Results for crystals of space group P-43m that contain selenium: bulk modulus, Young's modulus and lattice parameter a

Listed below are the bulk modulus, Young's modulus and lattice parameter a of 8 crystals of space group P-43m that contain selenium. The numbers come from calculations with LDA as the method and VASP 6.6.1 as the code.

| crystal | bulk modulus (GPa) | Young's modulus (GPa) | a (Å) |
|---|---|---|---|
| Mg4Te3Se | 41.5 | 34.8 | 6.2550 |
| Cd4Te3Se | 48.8 | 41.5 | 6.3238 |
| Cd4TeSe3 | 54.4 | 42.4 | 6.1247 |
| Cd3HgSe4 | 57.9 | 43.0 | 6.0400 |
| Zn3HgSe4 | 68.0 | 67.7 | 5.7022 |
| Zn4Te3Se | 58.2 | 69.3 | 5.9012 |
| Zn3BeSe4 | 73.7 | 89.3 | 5.4576 |
| ZnBe3Se4 | 80.6 | 118.5 | 5.2198 |

The highest bulk modulus in this set belongs to ZnBe3Se4 (80.6 GPa) and the lowest to Mg4Te3Se (41.5 GPa). The lattice parameter a and the bulk modulus move mostly in opposite directions: a larger lattice parameter a usually goes with a lower bulk modulus. The tendency does not hold for Cd4Te3Se compared with Mg4Te3Se. With 6.3238 Å its lattice parameter a is larger than the 6.2550 Å of Mg4Te3Se, while its bulk modulus of 48.8 GPa is higher than 41.5 GPa.